### A table of volume per atom, formation energy and band gap for crystals that contain gallium

The table below lists the volume per atom, formation energy and band gap of 7 crystals that contain gallium. All values were calculated with r2SCAN using the unnamed plane-wave code.

```
crystal         structure  volume per atom (Å³)  formation energy (eV/atom)  band gap (eV)
La2Ga5In5Ni         I-4m2                23.029                      -0.368            0.0
Ga3In5Pt4           P-43m                20.291                      -0.572            0.0
Al2Ga4In2As5N3         Pm                18.849                      -0.315            0.0
GaAg9Sn2            P-3m1                18.274                       0.044            0.0
GaInCu2O4            C2/m                12.269                      -1.390            0.8
Y2Sc5GaN8          P4/mmm                12.067                      -1.791            0.6
Sc2AlGaN4              Cm                10.189                      -1.413            1.4
```

Among the crystals in the table, La2Ga5In5Ni has the largest volume per atom (23.029 Å³), and Sc2AlGaN4 has the smallest volume per atom (10.189 Å³). There is a tendency in the table for the band gap to be smaller where the volume per atom is larger. We should not read too much into this tendency. For GaInCu2O4 the volume per atom is 12.269 Å³ and for Y2Sc5GaN8 it is 12.067 Å³, so GaInCu2O4 has the larger volume per atom. Its band gap, however, is larger, at 0.8 eV against 0.6 eV. The mean volume per atom is 18.610 Å³ for the 4 crystals that contain indium, and 13.510 Å³ for those that do not.